**Calculated longitudinal speed of sound, lattice parameter a and elastic constant C12 for crystals with the cubic perovskite structure**

We calculated longitudinal speed of sound, lattice parameter a and elastic constant C12 for 18 crystals with the cubic perovskite structure with SevenNet-0, running SevenNet. The values follow.

```
crystal  longitudinal speed of sound (km/s)  a (Å)  C12 (GPa)
CaRuO3                                6.636   3.93        148
TiGeO3                                8.245   3.88        131
LaCuO3                                6.210   3.87        121
YAlO3                                 8.081   3.72        121
YCuO3                                 6.959   3.78        118
CaGeO3                                8.048   3.79        107
InFeO3                                5.241   3.85        107
BaGeO3                                6.295   3.98        104
HfSnO3                                5.797   4.14         97
LaScO3                                6.966   4.08         86
BaZrO3                                6.702   4.25         86
RbZnF3                                4.792   4.19         48
KPdF3                                 4.537   4.31         45
KMgF3                                 6.494   4.05         41
CsNbSe3                               3.994   5.21         37
CsTlF3                                3.171   4.80         24
CsTlBr3                               2.380   5.88          9
CsBaH3                                2.775   5.10          7
```

A larger lattice parameter a tends to go with a lower elastic constant C12, with some exceptions. The tendency fails for CaRuO3 and YCuO3: lattice parameter a 3.93 Å against 3.78 Å, elastic constant C12 148 GPa against 118 GPa. The crystal with the larger lattice parameter a, CaRuO3, has the higher elastic constant C12. Mean elastic constant C12: 111 GPa for the 11 crystals that contain oxygen, 30 GPa for the others.